This entry collects Young's modulus, elastic constant C11 and elastic constant C13 for 16 crystals that contain magnesium. None of the values is measured: I calculated all of them in LAMMPS 22 Jul 2025 with rigid-ion Morse.

\begin{tabular}{lrrrr}
\hline
crystal & structure & Young's modulus (GPa) & C11 (GPa) & C13 (GPa) \\
\hline
MgSiO3 & R-3 & 202.87 & 361.63 & 81.87 \\
Mg2Zn2Ge3SnO12 & R3 & 206.83 & 350.11 & 86.52 \\
MgSiO3 & R32 & 202.08 & 339.96 & 110.50 \\
MgTi2NiO6 & R3 & 209.73 & 330.69 & 84.86 \\
MgGeO3 & R32 & 249.19 & 326.74 & 110.88 \\
Mg4ZnO5 & R-3m & 257.76 & 312.44 & 100.00 \\
Mg4MnO5 & R-3m & 237.60 & 286.35 & 93.90 \\
Mg4ScAlO7 & P6\_3/mmc & 131.53 & 220.90 & 101.32 \\
Mg2Zn3O5 & I-4m2 & 95.75 & 207.50 & 129.75 \\
MgCo4O5 & R3m & 88.85 & 183.77 & 78.84 \\
Mg3ZnO4 & P3m1 & 90.88 & 176.62 & 94.49 \\
MgCoO2 & P3m1 & 86.55 & 170.55 & 98.66 \\
MgZnO2 & I-42d & 93.59 & 152.87 & 127.08 \\
SrMgO2 & R-3m & 118.22 & 142.51 & 72.31 \\
Mg4TiSiO8 & P3m1 & 109.60 & 134.91 & 61.43 \\
Mg2GeO4 & I-42d & 86.08 & 118.13 & 110.36 \\
\hline
\end{tabular}

Where one crystal has a higher Young's modulus than another, its elastic constant C11 is usually higher too. Compare Mg4ZnO5 and MgSiO3 (R-3). Although the Young's modulus of Mg4ZnO5 (257.76 GPa) is higher than that of MgSiO3 (R-3) (202.87 GPa), the elastic constant C11 of Mg4ZnO5 (312.44 GPa) is lower than that of MgSiO3 (R-3) (361.63 GPa).